Below you will find density, band gap and lattice parameter a of 6 crystals of space group Pmn2_1. The numbers come from rVV10 calculations run in VASP.

```
crystal  density (g/cm³)  band gap (eV)   a (Å)
GeSnTe2             5.77            0.2  4.4061
Sn2SeS              5.26            0.7  4.1629
GeSnSe2             5.37            0.5  4.0913
GeSnS2              4.41            0.9  3.8979
SnO                 5.71            1.4  3.4149
GeSnO2              4.98            1.4  3.3022
```

GeSnTe2 comes out on top for lattice parameter a with 4.4061 Å, while GeSnO2 sits at the bottom with 3.3022 Å. Sorting by band gap mostly sorts by lattice parameter a in reverse: crystals with a larger band gap generally show a smaller lattice parameter a. Compare Sn2SeS with GeSnSe2: Sn2SeS has the larger band gap, 0.7 eV against 0.5 eV, and still its lattice parameter a is larger, 4.1629 Å against 4.0913 Å.